Calculated volume per atom and formation energy for 18 crystals of space group P4/mmm follow. Method: r2SCAN, program: unnamed code.

```
crystal	volume per atom (Å³)	formation energy (eV/atom)
CoIrSi4	13.8	-0.4636
Hf3TaN4	11.3	-1.6499
Al2Mo	19.0	-0.0809
NbCu2Ir	14.0	-0.0491
Ir5Si3Ge2	13.8	-0.1731
ZrHfC2	12.8	-1.0997
InAg	20.4	0.0131
InCuAu2	17.0	-0.0979
Al2CuIr	13.2	-0.6357
Ti3W	16.7	0.0800
In2CoNi	15.2	0.0159
Al3PtRu2	13.5	-0.9013
HfNbCN	11.5	-1.2709
Cd4Te2SeS	25.0	-0.4801
ZrHfPd6	15.9	-0.8511
Ba2TiNbO6	13.3	-3.2780
VAl2Ge	14.8	-0.0555
NbV3	14.5	0.0646
```

In most pairs of crystals, the one with the higher formation energy also has the larger volume per atom. An exception: NbV3 has a higher formation energy than Cd4Te2SeS (0.0646 eV/atom, -0.4801 eV/atom), while its volume per atom of 14.5 Å³ is smaller than the 25.0 Å³ of Cd4Te2SeS. The same break in the trend shows for NbCu2Ir and ZrHfPd6. The formation energy of NbCu2Ir is higher, -0.0491 eV/atom against -0.8511 eV/atom, while its volume per atom (14.0 Å³) is smaller than that of ZrHfPd6 (15.9 Å³). At the top of the formation energy range is Ti3W with 0.0800 eV/atom. At the bottom is Ba2TiNbO6 with -3.2780 eV/atom.